## Formation energy and lattice parameter b across crystals of space group Pm that contain sulfur

Here we turn to 10 crystals of space group Pm that contain sulfur. Their formation energy and lattice parameter b, as calculated with PBE+D3(BJ) in VASP 6.6.1, are listed in the table that follows.

```
crystal     formation energy (eV/atom)  b (Å)
ReMoS4                         −0.7051  3.115
W2Mo2SeS7                      −0.9331  3.171
TiMoSe2S2                      −0.9149  3.259
W4Se7S                         −0.6011  3.264
TaInSe2S2                      −0.6565  3.615
ZrHf3Se3S5                     −1.5561  3.652
HfSnTe2S2                      −0.7382  3.738
Hf2Te2SeS                      −1.1558  3.764
Bi4S4BrCl3                     −0.7717  4.005
In4Te2SeS                      −0.3714  4.140
```

Setting the lattice parameter b beside the formation energy, we see no recognizable trend in the values of this table. The crystals TaInSe2S2 and ZrHf3Se3S5 have nearly the same lattice parameter b, 3.615 Å and 3.652 Å, yet their formation energy differs clearly, at −0.6565 eV/atom for TaInSe2S2 and −1.5561 eV/atom for ZrHf3Se3S5.

Of the crystals in the table, In4Te2SeS has the largest lattice parameter b, 4.140 Å, and ReMoS4 the smallest, 3.115 Å. Averaging over the 3 crystals that contain molybdenum, we obtain a lattice parameter b of 3.182 Å, whereas the rest of the table gives 3.740 Å.